The following table collects calculated formation energy, volume per atom and density for 14 crystals that contain arsenic. We obtain them with MACE-MPA-0 in MACE 0.3.16. The mean atomic mass in the table follows from the formula rather than from the calculations.

```
crystal                 formation energy (eV/atom)  volume per atom (Å³)  density (g/cm³)  mean atomic mass (u)
B6As2PN3 (P31m)                              −0.02                   9.7              4.1                    24
Al4B4As3P5 (P3m1)                            −0.15                  16.9              3.3                    33
Al3InAs3N (Cm)                               −0.31                  21.4              4.2                    54
Al3AsP2 (Imm2)                               −0.58                  21.5              2.8                    36
CuGeAsSe (R3m)                               −0.19                  22.4              5.4                    73
Al4Ga2As5P (P3m1)                            −0.46                  23.1              3.9                    54
Al5InAs5P (Cm)                               −0.45                  23.7              3.8                    55
Ca2Li2SbAs (Pmm2)                            −0.86                  23.7              3.4                    48
Sr4AuPt3As4 (P6_3/mmc)                       −1.00                  24.3              8.2                   119
Zn3BiAs2P (P-6m2)                             0.09                  27.8              5.0                    84
AlGa2InSb2As2 (Pm)                           −0.23                  28.2              5.0                    84
In4SbAsP2 (P-4m2)                            −0.19                  29.6              5.0                    90
La3PbAs3S (P-6m2)                            −1.10                  33.4              5.5                   110
Ba4BiAs (Cmcm)                               −0.78                  42.2              5.5                   139
```

Of all entries, Sr4AuPt3As4 has the highest density, at 8.2 g/cm³, and Al3AsP2 the lowest density, at 2.8 g/cm³. In most cases, a crystal with a higher mean atomic mass also shows a higher density. Compare Ca2Li2SbAs with B6As2PN3: the mean atomic mass is 48 u for Ca2Li2SbAs and 24 u for B6As2PN3, while the density is 3.4 g/cm³ and 4.1 g/cm³. So the crystal with the higher mean atomic mass here has the lower density. Each atom in Ca2Li2SbAs occupies 23.7 Å³, compared with 9.7 Å³ in B6As2PN3. This larger volume per atom outweighs the heavier atoms of Ca2Li2SbAs and makes it the less dense crystal. The comparison of In4SbAsP2 with CuGeAsSe shows the same kind of departure. With 90 u against 73 u, In4SbAsP2 has the higher mean atomic mass, but its density of 5.0 g/cm³ is lower than that of CuGeAsSe, which is 5.4 g/cm³. Density divides the mean atomic mass by the volume per atom. The heavier atoms of In4SbAsP2 raise the numerator, but its volume per atom of 29.6 Å³, against 22.4 Å³ for CuGeAsSe, raises the denominator even more, so In4SbAsP2 is less dense. The 6 crystals that contain aluminium have a mean density of 3.8 g/cm³, the others a mean of 5.3 g/cm³.